The band gaps of some crystals that contain boron

For 8 crystals that contain boron, we worked out the band gaps. The method was LDA, and the program was PySCF 2.15.1. The table shows the values. Before these calculations, the structures had been relaxed with a different method, rev-vdW-DF2. The mean atomic mass is fixed by the formula. The calculations do not change it.

| crystal | structure | band gap (eV) | mean atomic mass (u) |
|---|---|---|---|
| Ga2B2PN3 | P-6m2 | 0.00 | 29.26 |
| GaB5P3N3 | P-6m2 | 0.58 | 21.56 |
| AlIn2B3N6 | P-6 | 2.02 | 31.09 |
| BAs | Fmm2 | 0.00 | 42.87 |
| AlBN2 | Pmmn | 3.32 | 16.45 |
| B2SbN | P-6m2 | 0.00 | 39.35 |
| BSb | Fmm2 | 0.00 | 66.28 |
| BN | rock salt | 1.28 | 12.41 |

The mean atomic mass and the band gap tend to move in opposite directions. A crystal with a higher mean atomic mass usually has a smaller band gap. Compare AlIn2B3N6 with GaB5P3N3. The mean atomic mass is higher for AlIn2B3N6 (31.09 u) than for GaB5P3N3 (21.56 u). But the band gap of AlIn2B3N6 (2.02 eV) is larger than that of GaB5P3N3 (0.58 eV).